The table below lists the density and mean nearest-neighbour distance of 13 crystals that contain selenium, calculated with rev-vdW-DF2 in Quantum ESPRESSO. The values of the mean atomic mass derive from the formula of each crystal, not from the calculations.

```
crystal,structure,mean atomic mass (u),density (g/cm³),mean nearest-neighbour distance (Å)
Pb4Bi4Te5Se5,Pm,149.9,7.834,3.04
Bi4Sb2Se3,P-3m1,146.3,8.033,3.00
HfSe2,CdI2 type,112.1,7.470,2.67
Sn2TeSe,Amm2,111.0,6.247,2.84
WMoSe4,Pmmn,99.3,8.005,2.54
WMo3Se8,Pmm2,92.0,7.416,2.54
Mo4Te3Se3S2,Pm,89.0,6.729,2.57
GeSnSe2,Cmc2_1,87.3,5.647,2.69
Ga2TeSe,P-6m2,86.5,5.154,2.52
Ge8Te4Se3S,Pm,85.0,5.477,2.63
TiTeSe,P-6m2,84.8,5.724,2.69
GaSe,P6_3mc,74.3,4.971,2.46
GaSe,R-3m,74.3,4.937,2.46
```

In general, a larger mean nearest-neighbour distance is accompanied by a higher mean atomic mass. An exception is TiTeSe: its mean nearest-neighbour distance (2.69 Å) is larger than that of WMoSe4 (2.54 Å), yet its mean atomic mass (84.8 u) is lower than that of WMoSe4 (99.3 u). Another departure concerns Ge8Te4Se3S, whose mean nearest-neighbour distance of 2.63 Å exceeds the 2.54 Å of WMo3Se8, while its mean atomic mass of 85.0 u is lower than the 92.0 u obtained for WMo3Se8.